Results for crystals that contain chromium: minimum optical phonon frequency and volume per atom

For 7 crystals that contain chromium, I calculated the minimum optical phonon frequency and volume per atom with PBE in CP2K, and the results are in the table below. The mean atomic mass in the table is not a calculated result. It follows directly from the formula.

| crystal | mean atomic mass (u) | min. optical phonon at Γ (cm⁻¹) | volume per atom (Å³) |
|---|---|---|---|
| TiCrC2 (R-3m) | 30.97 | 162.54 | 9.170 |
| Cr2C (CdI2 type) | 38.67 | 255.97 | 9.828 |
| NbCrCN (P3m1) | 42.73 | 238.02 | 9.754 |
| Nb2CrSi6 (C222) | 45.15 | 153.84 | 13.907 |
| CrWP4 (Cm) | 59.96 | 203.14 | 13.961 |
| CrAgSe2 (R3m) | 79.45 | 42.84 | 21.737 |
| CrAgTe2 (R3m) | 103.77 | 52.27 | 27.076 |

- Of all the crystals here, Cr2C has the highest minimum optical phonon frequency (255.97 cm⁻¹) and CrAgSe2 the lowest (42.84 cm⁻¹).
- Crystals with a higher minimum optical phonon frequency mostly have a lower mean atomic mass, though not in every case.
- NbCrCN and TiCrC2 go the other way. The minimum optical phonon frequency is 238.02 cm⁻¹ for NbCrCN and 162.54 cm⁻¹ for TiCrC2, so higher for NbCrCN, but the mean atomic mass of NbCrCN is higher, 42.73 u against 30.97 u.
- Averaged over the 3 crystals that contain carbon, the minimum optical phonon frequency comes to 218.84 cm⁻¹. For the rest it is 113.02 cm⁻¹.